Collected here are the elastic constant C33, volume per atom and bulk modulus of 12 crystals of two elements. None of the values is taken from experiment, since each was obtained in an r2SCAN+rVV10 calculation with the unnamed code.

| crystal | structure | C33 (GPa) | volume per atom (Å³) | bulk modulus (GPa) |
|---|---|---|---|---|
| WO2 | P6_3/mmc | 63.1 | 11.3 | 120 |
| AlN | P-6m2 | 36.5 | 11.9 | 108 |
| GaN | P-6m2 | 36.6 | 13.1 | 101 |
| TiAl | P4/mmm | 186.9 | 16.0 | 123 |
| CoCl2 | R-3m | 29.6 | 20.5 | 28 |
| WSe2 | P6_3/mmc | 47.7 | 20.7 | 52 |
| ZnCl2 | R-3m | 28.2 | 21.0 | 28 |
| MnCl2 | R-3m | 26.1 | 22.5 | 25 |
| CdCl2 | R-3m | 24.3 | 24.7 | 24 |
| PbBr2 | P3m1 | 17.8 | 35.1 | 16 |
| CdI2 | R-3m | 22.5 | 35.9 | 19 |
| PbI2 | P3m1 | 19.1 | 42.4 | 14 |

A general tendency emerges from the data, in that a higher elastic constant C33 is usually found in crystals with a higher bulk modulus. Not all crystals follow the trend, as AlN and WSe2 show. The bulk modulus is higher for AlN (108 GPa versus 52 GPa), but the elastic constant C33 of AlN, 36.5 GPa, is lower than that of WSe2, 47.7 GPa. The elastic constant C33 spans a range from 17.8 GPa for PbBr2 up to 186.9 GPa for TiAl.